The density, elastic constant C13 and elastic constant C33 of 11 crystals of four elements were calculated with PET-OMat-S in UPET, and the results are collected in the following table.

```json
[
  {"crystal": "Hf2TiSiO8 (I-4m2)", "density (g/cm³)": 6.7, "C13 (GPa)": 138.6, "C33 (GPa)": 421.36},
  {"crystal": "Co2NiSiGe (P3m1)", "density (g/cm³)": 7.4, "C13 (GPa)": 95.3, "C33 (GPa)": 335.49},
  {"crystal": "MnCrGeP (P3m1)", "density (g/cm³)": 6.7, "C13 (GPa)": 85.0, "C33 (GPa)": 199.30},
  {"crystal": "Be3CdSeS3 (R3m)", "density (g/cm³)": 3.7, "C13 (GPa)": 40.4, "C33 (GPa)": 180.73},
  {"crystal": "Al3FeNi3Ag (P4mm)", "density (g/cm³)": 7.0, "C13 (GPa)": 129.0, "C33 (GPa)": 175.83},
  {"crystal": "CuAgAu3Sn3 (P3m1)", "density (g/cm³)": 10.6, "C13 (GPa)": 57.9, "C33 (GPa)": 137.22},
  {"crystal": "AlHgSbSe (R3m)", "density (g/cm³)": 5.8, "C13 (GPa)": 25.3, "C33 (GPa)": 86.37},
  {"crystal": "MgZnTeSe (R3m)", "density (g/cm³)": 4.3, "C13 (GPa)": 23.3, "C33 (GPa)": 74.82},
  {"crystal": "SrHfBiSb5 (P4/mmm)", "density (g/cm³)": 8.0, "C13 (GPa)": 44.2, "C33 (GPa)": 72.65},
  {"crystal": "Mg5HgTeSe5 (P3m1)", "density (g/cm³)": 4.1, "C13 (GPa)": 29.4, "C33 (GPa)": 65.46},
  {"crystal": "Cs2SnPCl (P-6m2)", "density (g/cm³)": 3.5, "C13 (GPa)": 4.0, "C33 (GPa)": 40.32}
]
```

The elastic constant C13 is highest for Hf2TiSiO8, at 138.6 GPa, and lowest for Cs2SnPCl, at 4.0 GPa. The elastic constant C13 and the elastic constant C33 tend to rise together: where the elastic constant C13 is higher, the elastic constant C33 is usually higher too. Al3FeNi3Ag and MnCrGeP go against this tendency. Al3FeNi3Ag has the higher elastic constant C13 (129.0 GPa against 85.0 GPa), yet its elastic constant C33 is lower: 175.83 GPa against 199.30 GPa. If we split the table, the 4 crystals that contain selenium come to a mean elastic constant C13 of 29.6 GPa, and the remaining ones to 79.1 GPa.